Using GPAW 26.7.0 with PBE, maximum shift of a host atom, defect formation energy and outward shift of the neighbours were computed for 10 point defects in crystals that contain carbon, and these values make up the table below.

| crystal | crystal structure | defect | max. shift of a host atom (Å) | defect formation energy (eV) | mean outward shift of neighbours (Å) |
|---|---|---|---|---|---|
| HfTaC2 | R-3m | Ta-on-Hf antisite, cell of 32 atoms | 0.043 | 0.644 | -0.04 |
| Nb2InC | P6_3/mmc | In vacancy, cell of 31 atoms | 0.077 | 2.051 | -0.01 |
| HfTa3WC5 | R3m | C vacancy (site 3 of 5), cell of 29 atoms | 0.110 | 0.403 | 0.09 |
| SiC | P3m1 | C vacancy (site 3 of 5), cell of 39 atoms | 0.113 | 3.536 | 0.01 |
| TaSi3C4 | P3m1 | Ta-on-Si antisite (site 1 of 3), cell of 32 atoms | 0.122 | 2.022 | 0.11 |
| MoSi3C4 | P3m1 | C vacancy (site 3 of 4), cell of 31 atoms | 0.196 | 0.899 | -0.15 |
| MoSiC2 | P3m1 | Si vacancy (site 1 of 2), cell of 31 atoms | 0.230 | 5.680 | 0.23 |
| Si3GeC2 | Pmm2 | Si vacancy (site 3 of 4), cell of 23 atoms | 0.406 | 0.247 | 0.31 |
| Si6SnC | P-42m | C vacancy, cell of 31 atoms | 0.407 | 0.472 | -0.01 |
| Ge3C | P3m1 | Ge-on-C antisite (site 1 of 2), cell of 32 atoms | 0.460 | 0.918 | 0.26 |

No clear connection between maximum shift of a host atom and defect formation energy can be read from these values. The defect formation energy ranges from 0.247 eV for the Si vacancy in Si3GeC2 up to 5.680 eV for the Si vacancy in MoSiC2.

Defect energies are given for neutral defects, with atoms exchanged with the pure elements.